Band gaps of crystals that contain sulfur

The table lists the band gaps of 15 crystals that contain sulfur, calculated with LDA in Quantum ESPRESSO. Structural relaxation was carried out earlier with a separate method, rev-vdW-DF2. The calculations do not provide the mean atomic mass. It is obtained from the formula of each crystal.

| crystal | structure | mean atomic mass (u) | band gap (eV) |
|---|---|---|---|
| Pb4TeSeS2 | Pm | 137 | 0.47 |
| WTeS | Pm | 114 | 0.51 |
| Mo4Te7S | P3m1 | 109 | 0.00 |
| PbSnS2 | P4mm | 98 | 0.36 |
| HgSnS2 | R3m | 96 | 0.28 |
| Ge4TeSe2S | Pm | 76 | 0.50 |
| PdSeS | Pca2_1 | 72 | 0.00 |
| ZrMoSn2Se4S4 | P3m1 | 72 | 0.00 |
| NbMoSe2S2 | P-6m2 | 68 | 0.00 |
| GeSnS2 | Pmc2_1 | 64 | 0.86 |
| GeSnS2 | P2_1/m | 64 | 0.73 |
| Co2SeS | P3m1 | 57 | 0.00 |
| NbMo3S8 | P-6m2 | 53 | 0.00 |
| CrS2 | Fd-3m | 39 | 0.00 |
| Ge3SO6 | Cmcm | 35 | 2.69 |

We find no clear link between the mean atomic mass and the band gap in this set. The 4 crystals that contain germanium have a mean band gap of 1.20 eV, compared with 0.15 eV for the others.